### The density, formation energy and volume per atom of crystals of two elements

This table gives the density, formation energy and volume per atom of 12 crystals of two elements. The figures were calculated, using r2SCAN within VASP. Bear in mind that the mean atomic mass is a property of the formula alone and not an output of the calculations.

\begin{tabular}{lrrrr}
\hline
crystal & mean atomic mass (u) & density (g/cm³) & formation energy (eV/atom) & volume per atom (Å³) \\
\hline
TiB (Cmcm) & 29 & 4.590 & -0.888 & 10.614 \\
ZrO2 (Pca2\_1) & 41 & 5.979 & -3.787 & 11.407 \\
FePd (CsCl type) & 81 & 9.589 & -0.017 & 14.049 \\
AlRu3 (Immm) & 83 & 10.146 & -0.174 & 13.509 \\
Cu2Sb (P4/nmm) & 83 & 8.519 & 0.022 & 16.168 \\
ReB (I4\_1/amd) & 99 & 16.152 & -0.069 & 10.127 \\
YSn2 (cubic Laves) & 109 & 6.635 & -0.219 & 27.225 \\
MgPt (CsCl type) & 110 & 11.836 & -0.899 & 15.389 \\
Ga2Au (antifluorite) & 112 & 9.821 & -0.232 & 18.960 \\
AuSb4 (I4\_1/a) & 137 & 7.830 & 0.179 & 29.013 \\
ReW7 (P-4m2) & 184 & 19.068 & 0.108 & 16.035 \\
PtBi2 (P31m) & 204 & 12.655 & -0.221 & 26.814 \\
\hline
\end{tabular}

For the volume per atom, the extremes are AuSb4 (29.013 Å³) and ReB (10.127 Å³), the former being the largest and the latter the smallest. There is a tendency, rather than a strict rule, for a higher mean atomic mass to accompany a larger volume per atom.

Compare ReW7 with YSn2. The mean atomic mass is 184 u for ReW7 and 109 u for YSn2, so ReW7 has the higher mean atomic mass, but its volume per atom is smaller: 16.035 Å³ against 27.225 Å³. ReB also departs from the pattern when set against FePd: its mean atomic mass is higher (99 u against 81 u), yet its volume per atom is smaller (10.127 Å³ against 14.049 Å³). With mean atomic masses of 109 u and 110 u, YSn2 and MgPt are close in this respect, yet the volume per atom is 27.225 Å³ for the one and 15.389 Å³ for the other.